The table below lists the minimum optical phonon frequency, mean nearest-neighbour distance, formation energy and density of 11 crystals that contain oxygen, calculated with SevenNet-0 in SevenNet.

```
crystal,structure,min. optical phonon at Γ (cm⁻¹),mean nearest-neighbour distance (Å),formation energy (eV/atom),density (g/cm³)
Ba2LiGaO4,P4/mmm,79,2.1257,-2.142,5.2
ZrHf2SnO8,Pmm2,-62,2.0667,-2.982,8.3
LiAlPb2O6,P4/mmm,-362,2.2613,-0.712,6.3
LuScTa2O8,P2,92,1.9773,-3.288,8.0
AgAuO,half-Heusler,-201,2.4961,0.326,11.1
ZrSiO4,Cmmm,129,1.8522,-2.827,4.8
Mg3HgO4,P2/m,-79,2.1751,-1.989,6.3
Al2O3,R3m,211,1.8807,-2.948,3.6
ZrHfPb2O6,I4mm,-59,2.1481,-2.531,8.7
Ru3PbO8,Cmmm,76,1.9925,-0.976,7.5
NbTeO,Cmmm,-144,2.2677,-1.262,7.0
```

The minimum optical phonon frequency ranges from -362 cm⁻¹ for LiAlPb2O6 up to 211 cm⁻¹ for Al2O3. A larger mean nearest-neighbour distance tends to come with a lower minimum optical phonon frequency in this table. Ba2LiGaO4 does not fit this tendency. Its mean nearest-neighbour distance is larger than that of ZrHf2SnO8 (2.1257 Å against 2.0667 Å), yet its minimum optical phonon frequency is higher (79 cm⁻¹ against -62 cm⁻¹). Keep in mind that the table lists imaginary frequencies as negative values, and that a structure with an imaginary frequency is not stable in this form.